### Calculated bulk modulus, longitudinal speed of sound, Young's modulus and minimum optical phonon frequency: crystals of space group Pm

Each row is one of 12 crystals of space group Pm, with its bulk modulus, longitudinal speed of sound, Young's modulus and minimum optical phonon frequency as calculated with MACE-MPA-0 in MACE.

```
crystal,bulk modulus (GPa),longitudinal speed of sound (km/s),Young's modulus (GPa),min. optical phonon at Γ (cm⁻¹)
Ta2NbCN2,271,5.71,226,81.55
Ta4NbCr3C4,228,5.56,244,71.00
CoPtIr2Si4,199,5.35,233,72.48
HfNb3Si3Ge,183,6.13,224,85.82
Pt4Si3Ge,182,4.59,165,21.74
Ti4Ni3IrSi4,167,6.42,219,104.02
HfV2NiSi4,156,5.64,127,93.65
ZrHfSi2,153,6.10,253,70.26
CoNi3Cu2Sn2,146,4.78,137,84.69
Hf2GeN4,92,4.29,98,64.85
Hf3Ge3N8,87,4.39,100,59.21
In6As5P,55,4.03,58,40.87
```

Of all the crystals here, Ti4Ni3IrSi4 gives the highest minimum optical phonon frequency, 104.02 cm⁻¹, and Pt4Si3Ge the lowest minimum optical phonon frequency, 21.74 cm⁻¹. As a rough rule in this table, a higher longitudinal speed of sound goes along with a higher minimum optical phonon frequency, with some exceptions. Not every pair fits. With 6.10 km/s, ZrHfSi2 has a higher longitudinal speed of sound than CoNi3Cu2Sn2 (4.78 km/s), and still its minimum optical phonon frequency of 70.26 cm⁻¹ is lower than that of CoNi3Cu2Sn2, 84.69 cm⁻¹. The 3 crystals that contain nickel have a mean minimum optical phonon frequency of 94.12 cm⁻¹, and the rest a mean of 63.09 cm⁻¹.

These are calculations, so they do not show whether every crystal here can be made. A few exist only on paper.